# Calculated effective hole mass and band gap for crystals that contain sulfur

Below are effective hole mass and band gap of 15 crystals that contain sulfur. None of the values is measured. They were computed in VASP with LDA. Structure relaxation used a different method: PBE+D3(BJ). Unlike the other columns, the mean atomic mass is taken from the formula.

```
crystal      structure  hole mass (mₑ)  mean atomic mass (u)  band gap (eV)
Ga6TeSe3S2        P321           0.217                 70.58           0.80
Al3Ga5Se6S2       P3m1           0.308                 60.47           0.88
Hf3Se2S4            Cm           0.358                 91.29           0.49
Hf2SeS3             Cm           0.366                 88.69           0.54
ZrSn3S8           P2/m           0.415                 58.65           0.30
Al2SeS              Cm           0.472                 41.25           1.14
Zr2PtSnS8         C2/m           0.477                 62.73           0.48
ZrPtS4            P2/m           0.491                 69.09           0.47
HfPt2SnS8         C2/m           0.596                 78.65           0.44
Sn3Se2S4         P-3m1           0.601                 71.37           0.66
W3Se2S4             Cm           0.683                 93.08           0.81
WMo3S8            Pmm2           0.702                 60.68           0.71
NbReSe2S2           Cm           0.770                 83.53           0.41
BaBiS2F         P4/nmm           0.863                 85.89           0.77
Sc2SeS2          P-3m1           1.180                 46.60           1.04
```

- Knowing the mean atomic mass of a crystal here says little about its effective hole mass.
- By mean atomic mass, Al3Ga5Se6S2 and WMo3S8 are almost equal, at 60.47 u and 60.68 u. By effective hole mass, they are not, at 0.308 mₑ and 0.702 mₑ.
- The largest effective hole mass belongs to Sc2SeS2, at 1.180 mₑ. The smallest belongs to Ga6TeSe3S2, at 0.217 mₑ.